## Formation energy, volume per atom and Fermi velocity in a set of crystals that contain cobalt

For 6 crystals that contain cobalt we calculated the formation energy, volume per atom and Fermi velocity with PBE, using GPAW 26.7.0, and the results are collected in the following table.

| crystal | structure | formation energy (eV/atom) | volume per atom (Å³) | mean Fermi velocity (×10⁵ m/s) |
|---|---|---|---|---|
| Al2CoMo | P4/mmm | −0.32 | 13.5 | 3.808 |
| MnCo2Ni | I4/mmm | 0.07 | 11.4 | 1.892 |
| AlCoCu2 | P2/m | −0.14 | 12.0 | 3.794 |
| AlCoCu2 | P4/mmm | −0.18 | 12.0 | 3.405 |
| CoPtSeO | R3m | −0.29 | 14.3 | 3.152 |
| AlCoCuRu | F-43m | −0.08 | 12.6 | 2.621 |

Of the crystals in the table, CoPtSeO has the largest volume per atom, at 14.3 Å³, and MnCo2Ni has the smallest volume per atom, at 11.4 Å³. On the whole, the formation energy goes down as the volume per atom goes up: where the volume per atom is larger, the formation energy tends to be lower. Not every pair fits. AlCoCuRu has a volume per atom of 12.6 Å³ and AlCoCu2 (P4/mmm) one of 12.0 Å³, so the volume per atom of AlCoCuRu is larger, but the formation energy of AlCoCuRu is higher: −0.08 eV/atom, compared with −0.18 eV/atom for AlCoCu2 (P4/mmm). PBE usually gives volumes slightly larger than measured ones, and so densities that are slightly too low.